## Films that contain cadmium: surface energy, density of states near the Fermi level and mean nearest-neighbour distance

We report here the surface energy, density of states near the Fermi level and mean nearest-neighbour distance of 14 films that contain cadmium, as calculated at the r2SCAN level in VASP 6.6.1.

| crystal | crystal structure | film | surface energy (J/m²) | DOS within 0.2 eV of the Fermi level (states/eV per atom) | mean nearest-neighbour distance (Å) |
|---|---|---|---|---|---|
| CdSn2As2(11-20) | R-3m | 4.0 Å | 0.48 | 0.42 | 2.64 |
| Cd2TeSe(100) | P4/nmm | 6.2 Å | 0.55 | 0.29 | 2.73 |
| SrCd(110) | CsCl type | 16.9 Å | 0.58 | 0.83 | 3.43 |
| CdSnAs2(11-20) | R-3m | 6.0 Å | 0.66 | 0.79 | 2.69 |
| Li2CdGe(110) | Heusler | 6.7 Å | 0.69 | 0.39 | 2.69 |
| LiCdPtSn(110) | F-43m | 9.2 Å | 0.72 | 0.31 | 2.77 |
| CdAg(110) | CsCl type | 9.4 Å | 0.78 | 0.31 | 2.91 |
| CaCdPb(10-10) | P-62m | 13.3 Å | 0.80 | 0.32 | 3.08 |
| ScCd3(0001) | P6_3/mmc | 4.8 Å | 0.86 | 1.11 | 2.97 |
| CdPt3(111) | Cu3Au type | 9.2 Å | 1.35 | 0.99 | 2.78 |
| Cd3Os4Si3(100) | C2/m | 7.0 Å | 1.38 | 0.75 | 2.51 |
| CdO(110) | rock salt | 9.9 Å | 1.48 | 0.13 | 2.29 |
| ZnCdPt2(110) | P4/mmm | 8.2 Å | 1.50 | 0.32 | 2.66 |
| CdIr4(10-11) | R-3m | 4.7 Å | 2.19 | 1.18 | 2.58 |

Within this set, the density of states near the Fermi level does not vary with the surface energy in any systematic way. At 1.18 states/eV per atom, the density of states near the Fermi level of CdIr4(10-11) is the highest in the set. The lowest value, 0.13 states/eV per atom, belongs to CdO(110).